For 8 crystals of space group P6_3mc that contain sulfur, the band gap and lattice parameter a were calculated with optB88-vdW, using CP2K 2026.2. The results are given in the following table. Unlike the other columns, the mean atomic mass was not calculated but derived from the formula.

\begin{tabular}{lrrr}
\hline
crystal & mean atomic mass (u) & band gap (eV) & a (Å) \\
\hline
MoTeS & 85 & 0.446 & 3.4012 \\
Al2SeS & 41 & 1.301 & 3.6880 \\
TaSeS & 97 & 0.000 & 3.4047 \\
SnS2 & 61 & 0.811 & 3.7499 \\
HfS2 & 81 & 1.161 & 3.6375 \\
HgS & 116 & 0.000 & 4.2598 \\
GaInS2 & 62 & 0.697 & 3.7701 \\
ReTeS & 115 & 0.000 & 3.3426 \\
\hline
\end{tabular}

A larger band gap mostly goes together with a lower mean atomic mass in this table. An exception is found in HfS2 and SnS2: the band gap of HfS2 is larger (1.161 eV against 0.811 eV), but its mean atomic mass of 81 u is higher than the 61 u of SnS2.